Crystals of three elements: formation energy, mean nearest-neighbour distance and density

Calculations with r2SCAN in GPAW supply the formation energy, mean nearest-neighbour distance and density of 20 crystals of three elements, which the following table sets side by side. One column, the mean atomic mass, stands apart: the formula determines it, not the calculations.

```
crystal             formation energy (eV/atom)  mean nearest-neighbour distance (Å)  density (g/cm³)  mean atomic mass (u)
Si2SnC (Fmm2)                            0.398                                1.997            4.157                 46.72
AlBSb2 (P3m1)                            0.225                                2.407            4.963                 70.33
Si4Ge3C (P-43m)                          0.220                                2.157            3.916                 42.78
Si3GeSn4 (Pmm2)                          0.128                                2.570            4.784                 78.97
Ta3SiC4 (P-43m)                          0.001                                1.985            9.774                 77.37
TiCo4W (R-3m)                           -0.069                                2.479           10.391                 77.91
Cd4Sb2Se (P-6m2)                        -0.162                                2.727            5.428                110.30
Ti2AlCu (P2_1/m)                        -0.221                                2.626            5.087                 46.57
Rb3NaH4 (C2)                            -0.225                                2.723            2.524                 35.43
Rb3NaH4 (Fmm2)                          -0.228                                2.587            2.451                 35.43
Na2MgPb (P6_3/mmc)                      -0.257                                3.139            4.061                 69.37
In5Sb3P2 (Imm2)                         -0.270                                2.643            5.386                100.13
In3SbAs2 (I-4m2)                        -0.324                                2.685            5.592                102.68
SrCd2Ge2 (I4/mmm)                       -0.357                                2.820            6.377                 91.54
Ga7InP8 (P3m1)                          -0.469                                2.385            4.172                 53.17
Li2GaPd (F-43m)                         -0.540                                2.622            5.682                 47.51
Ti3VSi4 (Pm)                            -0.694                                2.458            4.442                 38.36
Li3AgSe2 (R-3m)                         -0.852                                2.540            4.465                 47.77
Zn2SeS (P-4m2)                          -0.922                                2.368            4.787                 60.45
BaMoSe4 (I4_1/a)                        -1.000                                2.488            4.662                 91.53
```

Between BaMoSe4, at -1.000 eV/atom, and Si2SnC, at 0.398 eV/atom, lie the formation energies of all the other crystals. This set of crystals reveals no clear connection between the formation energy and the mean nearest-neighbour distance. The 3 crystals that contain carbon have a mean formation energy of 0.206 eV/atom, while the others average -0.367 eV/atom.